# Table of surface energy and mean nearest-neighbour distance, films with (100) faces

Below are 13 films with (100) faces. For each, surface energy and mean nearest-neighbour distance were calculated with MACE-MPA-0, using MACE.

```
crystal         crystal structure    film  surface energy (J/m²)  mean nearest-neighbour distance (Å)
TaW(100)                     Cmmm   8.1 Å                  3.249                               2.7249
RbRuMoAs2(100)              I-4m2   7.8 Å                  0.887                               2.6969
Al5Co2(100)                  C2/m  12.6 Å                  1.369                               2.5245
MnFeGe4(100)                 I422  11.9 Å                  1.111                               2.4863
Cu2GeSe3(100)                Imm2   7.9 Å                  0.289                               2.3962
MgNi2P(100)                  Pnma   6.4 Å                  1.523                               2.3365
CoPtSiGe(100)              Pmn2_1   8.7 Å                  1.593                               2.3340
NiAs2(100)                   Pnnm  11.8 Å                  1.175                               2.3334
Ni2SiGe(100)               Pmn2_1   6.7 Å                  1.586                               2.3011
GaInO3(100)                  C2/m  12.7 Å                  0.402                               1.9284
Ga2O3(100)                   C2/m  18.2 Å                  0.444                               1.8841
TiO2(100)                    C2/m  17.6 Å                  0.699                               1.8626
TiGeO4(100)                Pmn2_1   4.4 Å                  1.598                               1.7849
```

The mean nearest-neighbour distance is largest for TaW(100) (2.7249 Å) and smallest for TiGeO4(100) (1.7849 Å). Sorting by mean nearest-neighbour distance gives no clear order in the surface energy.